## Calculated elastic constant C33, elastic constant C12, volume per atom and minimum optical phonon frequency of crystals that contain nitrogen

In this section I turn to 10 crystals that contain nitrogen. Their elastic constant C33, elastic constant C12, volume per atom and minimum optical phonon frequency, as listed below, come from calculations with r2SCAN that I carried out in VASP.

```
crystal	structure	C33 (GPa)	C12 (GPa)	volume per atom (Å³)	min. optical phonon at Γ (cm⁻¹)
BN	wurtzite	1064	134	5.913	485.78
VN	WC type	961	201	8.547	552.67
HfTiN2	P4/mmm	632	213	10.637	206.46
ZrTaCN	P4/mmm	575	242	11.689	172.60
YSc4N5	I4/m	387	98	12.139	202.11
ScInN2	R-3m	378	114	12.070	136.39
YScInN3	P3m1	358	112	12.909	106.23
Y2GaN3	I4/mmm	301	52	13.333	-250.21
MgTiN2	I-42d	196	116	12.474	274.28
Al3As2N	I-4m2	127	51	17.714	93.41
```

No crystal in the table exceeds ZrTaCN in elastic constant C12 (242 GPa), and none falls below Al3As2N (51 GPa). On the whole, crystals with a larger volume per atom have a lower elastic constant C12, although there are exceptions. A counterexample: ZrTaCN (volume per atom 11.689 Å³, elastic constant C12 242 GPa) and BN (volume per atom 5.913 Å³, elastic constant C12 134 GPa). The volume per atom of ZrTaCN is larger, yet its elastic constant C12 is higher.

Readers of the table should take each negative phonon frequency as an imaginary frequency. A structure with one of these is not stable in the form shown.